**Results for crystals that contain platinum: density of states near the Fermi level and formation energy**

The density of states near the Fermi level and formation energy given here for 10 crystals that contain platinum were obtained by calculation, with PBEsol as the method and VASP 6.6.1 as the code. No calculation is needed for the mean atomic mass, since it follows from the formula alone.

```
crystal      structure  DOS within 0.2 eV of the Fermi level (states/eV per atom)  formation energy (eV/atom)  mean atomic mass (u)
PtIrSiGe        Pmn2_1                                                        0.1                     −0.6220                122.00
Al6CoPt          P-6m2                                                        0.4                     −0.4514                 51.99
NiPtSiGe        P2_1/m                                                        0.4                     −0.5534                 88.62
Pt6WMo2           C2/m                                                        0.5                     −0.3955                171.80
TiPt3Si4            Pm                                                        0.6                     −0.6762                 93.18
PtGe4Te3Se2         Cm                                                        0.6                     −0.1321                102.63
SrNiPt            Imma                                                        0.8                     −0.4702                113.80
CoCu6Pt          P-6m2                                                        0.8                      0.0554                 79.41
PtRe              Pmma                                                        0.9                     −0.0781                190.65
CoCu2Pt2Rh        Pmm2                                                        1.2                      0.0010                113.18
```

- Looking at the formation energy column, CoCu6Pt stands at the top with 0.0554 eV/atom, whereas TiPt3Si4, at −0.6762 eV/atom, has the lowest formation energy of the table.
- As a broad tendency, the crystals with a higher formation energy are also the ones with a higher density of states near the Fermi level, though not in every case.
- One exception is Al6CoPt compared with TiPt3Si4. Although the formation energy of Al6CoPt is higher, at −0.4514 eV/atom against −0.6762 eV/atom, its density of states near the Fermi level of 0.4 states/eV per atom is lower than the 0.6 states/eV per atom of TiPt3Si4.
- A mean formation energy of −0.6172 eV/atom is found for the 3 crystals that contain silicon, and one of −0.2101 eV/atom for the remaining crystals.